Here are 6 crystals that contain zinc, each with its density and volume per atom as calculated by PBE. The calculations were run in VASP.

| crystal | structure | density (g/cm³) | volume per atom (Å³) |
|---|---|---|---|
| KZnF3 | R-3m | 2.03 | 26.43 |
| MgZn2S3 | P3m1 | 3.29 | 21.14 |
| Zn3Se | P6_3/mmc | 5.95 | 19.20 |
| Zn2O | cubic Laves | 6.13 | 13.26 |
| Zn3BeSe4 | Cm | 4.90 | 22.09 |
| ZnCuO | P6_3/mmc | 4.31 | 18.63 |

There is a general tendency in the table for a larger volume per atom to go along with a lower density. Compare Zn3Se and ZnCuO: the volume per atom is larger for Zn3Se (19.20 Å³, against 18.63 Å³), while the density is higher (5.95 g/cm³, against 4.31 g/cm³). Why is Zn3Se denser than ZnCuO despite its larger volume per atom? The difference in average atomic mass, 68.78 u against 48.31 u, accounts for it fully.

It is known that PBE gives slightly too large volumes, and hence slightly too low densities.